Values of minimum optical phonon frequency, Poisson's ratio, Debye temperature and longitudinal speed of sound for 14 crystals of space group Amm2 are given below. They were calculated with UPET at the PET-OMat-S level.

| crystal | min. optical phonon at Γ (cm⁻¹) | Poisson's ratio | elastic Debye temperature (K) | longitudinal speed of sound (km/s) |
|---|---|---|---|---|
| Nb2WCN2 | 214.93 | 0.23 | 687.01 | 7.788 |
| TaW2MoC4 | 150.28 | 0.23 | 613.59 | 6.938 |
| TaNb2WP4 | 124.96 | 0.23 | 499.72 | 6.418 |
| Ga4SbAs2P | 43.44 | 0.24 | 307.78 | 4.624 |
| TiTaCo12W2 | 105.50 | 0.26 | 482.72 | 5.820 |
| Ta2W3CN4 | 77.11 | 0.27 | 532.25 | 6.299 |
| Ga2In2SbP3 | 36.95 | 0.27 | 283.67 | 4.517 |
| Hf3Ti2NbN6 | 94.39 | 0.28 | 535.38 | 6.504 |
| TiNbAl3NiRu4 | 89.20 | 0.29 | 470.05 | 6.313 |
| YPdC2 | 147.53 | 0.30 | 413.90 | 5.630 |
| Al3InSbAs2P | 32.43 | 0.32 | 279.96 | 4.475 |
| YVPb2O6 | 46.36 | 0.34 | 227.02 | 3.512 |
| ScNbSi2 | 90.66 | 0.34 | 369.80 | 5.845 |
| Pd5PtSi2Ge | 54.83 | 0.37 | 280.58 | 4.565 |

The highest longitudinal speed of sound is found for Nb2WCN2, with 7.788 km/s. The lowest is found for YVPb2O6, with 3.512 km/s. In most cases, the crystal with the higher Debye temperature also has the higher longitudinal speed of sound. TiTaCo12W2 and TiNbAl3NiRu4 go against this tendency. TiTaCo12W2 has the higher Debye temperature of the two (482.72 K against 470.05 K). Yet its longitudinal speed of sound is lower: 5.820 km/s against 6.313 km/s.